### Lattice parameter a and band gap of crystals of space group I2_12_12_1 that contain selenium

Here we turn to 11 crystals of space group I2_12_12_1 that contain selenium, whose lattice parameter a and band gap were calculated with r2SCAN. All calculations were made in the unnamed code, and the table below sets out the results.

\begin{tabular}{lrr}
\hline
crystal & a (Å) & band gap (eV) \\
\hline
LiGaSeS & 5.657 & 3.1 \\
AlAuSeS & 5.584 & 1.3 \\
GaAuTeSe & 6.073 & 0.0 \\
LiInSeS & 5.784 & 2.4 \\
AlAgSeS & 5.763 & 2.1 \\
ZnCd2Se3 & 4.085 & 0.6 \\
GaCuTeSe & 5.819 & 0.5 \\
AlAgTeSe & 6.112 & 1.6 \\
AlCuSeS & 5.434 & 1.8 \\
SnSeS & 5.937 & 2.0 \\
Zn2CdSe3 & 4.102 & 0.8 \\
\hline
\end{tabular}

Of all the crystals in the table, AlAgTeSe has the largest lattice parameter a, 6.112 Å, and ZnCd2Se3 the smallest, 4.085 Å. Between the lattice parameter a and the band gap no clear relation can be seen in this table. Along the series AlCuSeS 5.434 Å, AlAgSeS 5.763 Å, AlAuSeS 5.584 Å, in which a single element moves down its group, the lattice parameter a does not change monotonically.